## Point defects in crystals that contain oxygen compared by gap between filled and empty levels, substitution energy, change in volume per atom and distance to the site's neighbours

The table below lists the gap between filled and empty levels, substitution energy, change in volume per atom and distance to the site's neighbours of 7 point defects in crystals that contain oxygen, calculated with vdW-DF3-opt2 in Quantum ESPRESSO 7.5.

| crystal | crystal structure | defect | gap between filled and empty levels (eV) | substitution energy (eV) | change in volume (%) | mean distance to neighbours (Å) |
|---|---|---|---|---|---|---|
| In2Ge2O7 | C2/m | Si-doped, cell of 33 atoms | 2.039 | -3.688 | -2.0 | 1.65 |
| LiTaO3 | R3c | B-doped, cell of 40 atoms | 0.000 | 4.005 | -0.9 | 2.16 |
| SrTiO3 | I4/mcm | W-doped, cell of 40 atoms | 0.000 | 3.566 | 1.0 | 1.95 |
| ZnO | wurtzite | Ta-doped, cell of 36 atoms | 0.000 | 0.661 | 4.7 | 1.89 |
| SrO | rock salt | Ca-doped, cell of 32 atoms | 3.264 | -0.247 | -1.2 | 2.50 |
| TiO2 | I4_1/amd | Pt-doped, cell of 30 atoms | 1.685 | 8.986 | 0.9 | 2.00 |
| AlAgO2 | P6_3/mmc | Cu-doped, cell of 32 atoms | 1.336 | -0.203 | -1.3 | 1.96 |

As a general tendency, a larger change in volume per atom goes with a smaller gap between filled and empty levels in this table. One exception: Ca-doped SrO has the larger change in volume per atom (-1.2 % against -2.0 % for Si-doped In2Ge2O7), yet its gap between filled and empty levels (3.264 eV) is larger than that of Si-doped In2Ge2O7 (2.039 eV). For these neutral defects, the energies assume exchange of atoms with the pure elements.